The density of states near the Fermi level, maximum zone-centre phonon frequency without LO shift and density of crystals of space group P6_3/mmc from calculation

Each row of the table is one of 14 crystals of space group P6_3/mmc. The columns give the density of states near the Fermi level, maximum zone-centre phonon frequency without LO shift and density. All entries were obtained with PBE in the unnamed plane-wave code.

| crystal | DOS within 0.2 eV of the Fermi level (states/eV per atom) | max. phonon at Γ, no LO shift (cm⁻¹) | density (g/cm³) |
|---|---|---|---|
| VWN2 | 0.28 | 638 | 11.6 |
| Nb2AlC | 0.41 | 632 | 6.4 |
| Ta3C2 | 0.60 | 631 | 14.0 |
| Ti2SnC | 0.48 | 603 | 6.2 |
| AlW2N | 0.51 | 577 | 13.1 |
| Hf2SnC | 0.37 | 576 | 11.5 |
| NiAgO2 | 0.52 | 552 | 7.0 |
| Zr2SnC | 0.40 | 548 | 7.2 |
| MnAgO2 | 0.46 | 527 | 6.4 |
| Al3Ir | 0.29 | 398 | 7.8 |
| MgHfSi | 0.67 | 388 | 7.2 |
| NiMoP2 | 0.31 | 382 | 6.6 |
| MgAlAu2 | 0.22 | 270 | 10.1 |
| Cu3Pt2 | 1.00 | 207 | 11.9 |

The density of states near the Fermi level ranges from 0.22 states/eV per atom for MgAlAu2 to 1.00 states/eV per atom for Cu3Pt2. In this table, the density does not follow the density of states near the Fermi level in any clear way. Compare AlW2N with NiAgO2. Their densities of states near the Fermi level nearly match, 0.51 states/eV per atom against 0.52 states/eV per atom. Their densities, 13.1 g/cm³ and 7.0 g/cm³, are clearly apart. The series Ti2SnC 0.48 states/eV per atom, Zr2SnC 0.40 states/eV per atom, Hf2SnC 0.37 states/eV per atom differs in one element only. That element moves down its group, and the density of states near the Fermi level drops with each step.